For 11 crystals of space group Amm2, the formation energy and mean nearest-neighbour distance were calculated with SevenNet-0 using SevenNet 0.13.0, and the results are given below. Values of mean atomic mass follow from each formula and are not outputs of the calculations.

```
crystal     mean atomic mass (u)  formation energy (eV/atom)  mean nearest-neighbour distance (Å)
Fe2CoNi3B6                 34.30                       −0.32                                 1.94
ZrGeO3                     42.37                       −2.34                                 1.95
BaTiO3                     46.64                       −3.14                                 2.07
BaSrZn2O4                  52.46                       −2.07                                 2.18
Cr2WB3                     53.38                       −0.56                                 2.01
Sr2ZrPbO6                  56.97                       −2.44                                 2.20
TaNbMoP3                   77.12                       −0.84                                 2.49
HfPbO3                     86.74                       −2.61                                 2.12
La2Pd4As3P                 95.92                       −0.95                                 2.61
Sn15C                     112.04                        0.22                                 2.71
Ag2Au2SeS                 120.12                        0.02                                 2.48
```

Crystals with a higher mean atomic mass mostly have a larger mean nearest-neighbour distance as well, though not without exception. Against this tendency, HfPbO3 combines a higher mean atomic mass than Sr2ZrPbO6 (86.74 u against 56.97 u) with a mean nearest-neighbour distance that is smaller (2.12 Å against 2.20 Å).